Below are calculated values of minimum optical phonon frequency and maximum zone-centre phonon frequency without LO shift for 13 crystals of space group C2/m that contain oxygen. The calculations used SevenNet-0 in SevenNet 0.13.0. Unlike the other columns, the mean atomic mass follows directly from the formula.

```json
[
  {"crystal": "Bi4PBrO4", "min. optical phonon at Γ (cm⁻¹)": -35.62, "max. phonon at Γ, no LO shift (cm⁻¹)": 432.70, "mean atomic mass (u)": 101.1},
  {"crystal": "Li3ZnCo2O6", "min. optical phonon at Γ (cm⁻¹)": 22.30, "max. phonon at Γ, no LO shift (cm⁻¹)": 443.74, "mean atomic mass (u)": 25.0},
  {"crystal": "NaLiSc2O4", "min. optical phonon at Γ (cm⁻¹)": 104.85, "max. phonon at Γ, no LO shift (cm⁻¹)": 535.00, "mean atomic mass (u)": 23.0},
  {"crystal": "LuMnAg2O4", "min. optical phonon at Γ (cm⁻¹)": -192.23, "max. phonon at Γ, no LO shift (cm⁻¹)": 564.70, "mean atomic mass (u)": 63.7},
  {"crystal": "Sr4IrSbO8", "min. optical phonon at Γ (cm⁻¹)": 61.62, "max. phonon at Γ, no LO shift (cm⁻¹)": 577.76, "mean atomic mass (u)": 56.6},
  {"crystal": "Li3Al2GaO6", "min. optical phonon at Γ (cm⁻¹)": 167.22, "max. phonon at Γ, no LO shift (cm⁻¹)": 654.35, "mean atomic mass (u)": 20.0},
  {"crystal": "AlInCu2O4", "min. optical phonon at Γ (cm⁻¹)": 99.40, "max. phonon at Γ, no LO shift (cm⁻¹)": 670.56, "mean atomic mass (u)": 41.6},
  {"crystal": "HfTi2WO8", "min. optical phonon at Γ (cm⁻¹)": -129.58, "max. phonon at Γ, no LO shift (cm⁻¹)": 677.34, "mean atomic mass (u)": 48.8},
  {"crystal": "Ba2LaVO6", "min. optical phonon at Γ (cm⁻¹)": 33.44, "max. phonon at Γ, no LO shift (cm⁻¹)": 710.28, "mean atomic mass (u)": 56.1},
  {"crystal": "HfRuSn2O6", "min. optical phonon at Γ (cm⁻¹)": 66.90, "max. phonon at Γ, no LO shift (cm⁻¹)": 714.77, "mean atomic mass (u)": 61.3},
  {"crystal": "TaNbRuO6", "min. optical phonon at Γ (cm⁻¹)": 11.81, "max. phonon at Γ, no LO shift (cm⁻¹)": 724.53, "mean atomic mass (u)": 52.3},
  {"crystal": "ScAlO3", "min. optical phonon at Γ (cm⁻¹)": 119.80, "max. phonon at Γ, no LO shift (cm⁻¹)": 742.54, "mean atomic mass (u)": 24.0},
  {"crystal": "HfGeO4", "min. optical phonon at Γ (cm⁻¹)": 80.03, "max. phonon at Γ, no LO shift (cm⁻¹)": 893.67, "mean atomic mass (u)": 52.5}
]
```

Sorting by minimum optical phonon frequency roughly sorts by mean atomic mass in the opposite direction. The match is not exact. Compare HfRuSn2O6 with HfTi2WO8. The minimum optical phonon frequency of HfRuSn2O6 is higher, at 66.90 cm⁻¹ versus -129.58 cm⁻¹. Its mean atomic mass, at 61.3 u versus 48.8 u, is higher all the same. The highest minimum optical phonon frequency here is 167.22 cm⁻¹, for Li3Al2GaO6. The lowest is -192.23 cm⁻¹, for LuMnAg2O4. Split the table into the 3 crystals that contain aluminium and the rest. The mean minimum optical phonon frequency is 128.81 cm⁻¹ for the first group and 2.35 cm⁻¹ for the second. The table lists phonon frequencies. A negative entry marks an imaginary frequency. An imaginary frequency means that the structure is not stable in this form.